Films that contain calcium: calculated electron affinity, band gap and ionisation energy

We calculated the electron affinity, band gap and ionisation energy of 7 films that contain calcium with PBEsol in SIESTA, and the table collects the results. Before these calculations, the crystal structures had been relaxed with PBE.

\begin{tabular}{lrrrrr}
\hline
crystal & crystal structure & film & electron affinity (eV) & band gap (eV) & ionisation energy (eV) \\
\hline
CaF2(010) & Pnma & 5.5 Å & 1.31 & 7.04 & 8.35 \\
CaWO4(001) & I4\_1/a & 5.8 Å & 3.24 & 4.13 & 7.37 \\
SrCaTi2O6(100) & I-42m & 10.9 Å & 3.43 & 2.57 & 6.00 \\
CaMgH4(100) & P2\_1/m & 11.5 Å & 3.06 & 2.43 & 5.49 \\
CaZn2Sb2(11-20) & P-3m1 & 4.5 Å & 3.10 & 1.51 & 4.62 \\
Ca4TeCI2(010) & C2/m & 8.3 Å & 1.65 & 1.20 & 2.85 \\
SrCa2MgPb2(100) & Pmn2\_1 & 5.1 Å & 1.37 & 0.34 & 1.71 \\
\hline
\end{tabular}

The band gap ranges from 0.34 eV for SrCa2MgPb2(100) to 7.04 eV for CaF2(010). The order by ionisation energy and the order by band gap agree for every crystal in the table.